Calculated with PBE in Quantum ESPRESSO, the minimum direct gap, density, formation energy and volume per atom of 6 crystals that contain gallium are set out below.

```
crystal,structure,minimum direct gap (eV),density (g/cm³),formation energy (eV/atom),volume per atom (Å³)
GaSbN2,P3m1,0.680,5.391,0.252,16.902
AlGa2B3N6,P3m1,2.743,4.533,-0.585,8.636
ScGaN2,R3m,2.176,4.479,-0.969,13.226
LaGaO3,Imma,3.393,7.019,-2.637,12.142
La2YGaO6,R-3,4.412,6.359,-3.013,13.904
AlGa2N3,I-4m2,2.252,5.064,-0.755,11.392
```

- On the whole, a larger minimum direct gap goes with a lower formation energy.
- AlGa2B3N6 is an exception: its minimum direct gap is larger than that of ScGaN2 (2.743 eV against 2.176 eV), yet its formation energy is higher (−0.585 eV/atom against −0.969 eV/atom).
- The highest formation energy in the table belongs to GaSbN2, at 0.252 eV/atom, and the lowest to La2YGaO6, at −3.013 eV/atom.